We look at 16 films with (001) faces. The table gives their surface energy and density of states near the Fermi level. The values were calculated in FLEUR MaX-R8.1 with PBE.

| crystal | crystal structure | film | surface energy (J/m²) | DOS within 0.2 eV of the Fermi level (states/eV per atom) |
|---|---|---|---|---|
| S(001) | Cmmm | 12.9 Å | 0.067 | 0.5 |
| Te(001) | Pm-3m | 12.8 Å | 0.140 | 0.6 |
| In(001) | I4/mmm | 9.2 Å | 0.368 | 0.5 |
| YAs(001) | rock salt | 14.6 Å | 0.652 | 0.1 |
| Al6Co(001) | C2/m | 12.7 Å | 0.939 | 0.4 |
| Au(001) | bcc | 14.9 Å | 1.019 | 0.3 |
| Mn2As(001) | P4/nmm | 6.3 Å | 1.119 | 1.2 |
| TiGe2(001) | Fddd | 4.4 Å | 1.294 | 0.6 |
| TiN(001) | rock salt | 4.2 Å | 1.332 | 0.6 |
| Pd(001) | fcc | 3.9 Å | 1.548 | 2.2 |
| ZrNi(001) | Cmcm | 10.2 Å | 1.869 | 0.9 |
| TiSi2(001) | Fddd | 6.4 Å | 1.926 | 0.9 |
| Ta(001) | bcc | 13.3 Å | 2.469 | 1.0 |
| Fe(001) | bcc | 21.3 Å | 2.636 | 1.1 |
| Ir(001) | fcc | 7.7 Å | 2.899 | 1.5 |
| W2Mo(001) | Fmmm | 6.7 Å | 3.304 | 0.9 |

W2Mo(001) has the highest surface energy in the table, 3.304 J/m². The lowest surface energy belongs to S(001), with 0.067 J/m². As a rule, the density of states near the Fermi level is higher in the crystals whose surface energy is higher. The rule is not strict. Not every pair follows the trend. Take W2Mo(001) and Pd(001), with a surface energy of 3.304 J/m² and 1.548 J/m². The density of states near the Fermi level values are 0.9 states/eV per atom and 2.2 states/eV per atom. So the density of states near the Fermi level of W2Mo(001) is lower, against the trend. The tendency fails for Au(001) and Te(001) too. For Au(001), the surface energy is 1.019 J/m². For Te(001), it is 0.140 J/m². So Au(001) has the higher surface energy. But the density of states near the Fermi level of Au(001) is 0.3 states/eV per atom, and that of Te(001) is 0.6 states/eV per atom. The density of states near the Fermi level of Au(001) is therefore lower.